Calculations with LDA in CP2K supplied the minimum direct gaps shown for the 9 crystals of space group R-3m in this table. The geometries are taken from an earlier relaxation carried out with r2SCAN. Mean atomic masses are listed for reference. They follow from the formulas rather than from the calculations.

```json
[
  {"crystal": "B6O", "mean atomic mass (u)": 11.55, "minimum direct gap (eV)": 1.949},
  {"crystal": "Pb5Se2S3", "mean atomic mass (u)": 129.01, "minimum direct gap (eV)": 0.261},
  {"crystal": "GaAgO2", "mean atomic mass (u)": 52.40, "minimum direct gap (eV)": 1.704},
  {"crystal": "Sc5Al3N8", "mean atomic mass (u)": 26.11, "minimum direct gap (eV)": 1.410},
  {"crystal": "Zn2AlGa3O8", "mean atomic mass (u)": 35.35, "minimum direct gap (eV)": 2.916},
  {"crystal": "LaGe2BiO6", "mean atomic mass (u)": 58.91, "minimum direct gap (eV)": 0.961},
  {"crystal": "GaCuO2", "mean atomic mass (u)": 41.32, "minimum direct gap (eV)": 1.697},
  {"crystal": "TiSn3S8", "mean atomic mass (u)": 55.04, "minimum direct gap (eV)": 0.412},
  {"crystal": "MgCdSe2", "mean atomic mass (u)": 73.66, "minimum direct gap (eV)": 0.502}
]
```

No crystal here exceeds Zn2AlGa3O8 in minimum direct gap, and none falls below Pb5Se2S3, whose value of 0.261 eV compares with 2.916 eV for Zn2AlGa3O8. Crystals with a higher mean atomic mass tend to have a smaller minimum direct gap, though the trend is not strict. Compare GaAgO2 with Sc5Al3N8. The former has the higher mean atomic mass, 52.40 u against 26.11 u, but its minimum direct gap is larger, 1.704 eV against 1.410 eV.